# Lattice parameter a and lattice parameter b for crystals of space group Fmm2 that contain chlorine

This table holds calculated lattice parameter a and lattice parameter b for 7 crystals of space group Fmm2 that contain chlorine. The calculations used PBEsol as implemented in VASP 6.6.1.

```
crystal          a (Å)    b (Å)
Na3SbAs2Cl2     9.1068  11.9798
Cs2TeI3Cl3     11.0049  11.0702
Cs2Au2Br3Cl3   10.7065  10.9218
Rb2InAgBr3Cl3  10.2990  10.8576
Cs2SnBr3Cl3    10.4870  10.6854
Cs2Cu2Br3Cl3   10.0901  10.6253
Cs2Ag2Br3Cl3   10.4383  10.5947
```

Na3SbAs2Cl2 has the largest lattice parameter b in the table (11.9798 Å), and Cs2Ag2Br3Cl3 has the smallest lattice parameter b (10.5947 Å). Sorting by the lattice parameter a gives no recognizable order in the lattice parameter b. Cs2Cu2Br3Cl3 10.6253 Å, Cs2Ag2Br3Cl3 10.5947 Å, Cs2Au2Br3Cl3 10.9218 Å: one element replaced down the group, the lattice parameter b not monotonic.